# Minimum direct gaps of crystals that contain oxygen

What follows is a table of minimum direct gaps for 15 crystals that contain oxygen, computed with AM05 in Quantum ESPRESSO 7.5. Before these calculations, the structures were relaxed with PBEsol, which is a different method from the one used for the values here. Unlike the other columns, the mean atomic mass is simply worked out from the formula and is not a computed result.

| crystal | structure | mean atomic mass (u) | minimum direct gap (eV) |
|---|---|---|---|
| Si2CO6 | C2 | 18 | 6.39 |
| HfSi2O6 | C222 | 37 | 5.34 |
| Sc2O3 | R3m | 28 | 3.63 |
| CsLaMoO5 | P4/nmm | 56 | 3.16 |
| La2SeO2 | P-3m1 | 78 | 2.63 |
| HfSnPb2O6 | Pmm2 | 81 | 2.40 |
| Ba2TaBiO6 | Pmm2 | 76 | 2.32 |
| HfSnO4 | Cmmm | 60 | 2.32 |
| Ba2NbBiO6 | Pmm2 | 67 | 2.27 |
| AsO2 | C2/c | 36 | 2.11 |
| TiO2 | P4_2/mnm | 27 | 1.92 |
| SiGeSn2O8 | P3m1 | 39 | 1.79 |
| NaNbO2 | P6_3/mmc | 37 | 1.66 |
| TaNbO5 | I4mm | 51 | 1.29 |
| InGaZnO4 | R3m | 45 | 1.20 |

The minimum direct gap ranges from 1.20 eV for InGaZnO4 up to 6.39 eV for Si2CO6. I could not find any clear connection between the minimum direct gap and the mean atomic mass in these crystals. If you separate out the 3 crystals that contain silicon, their mean minimum direct gap is 4.51 eV, compared with 2.24 eV for the rest.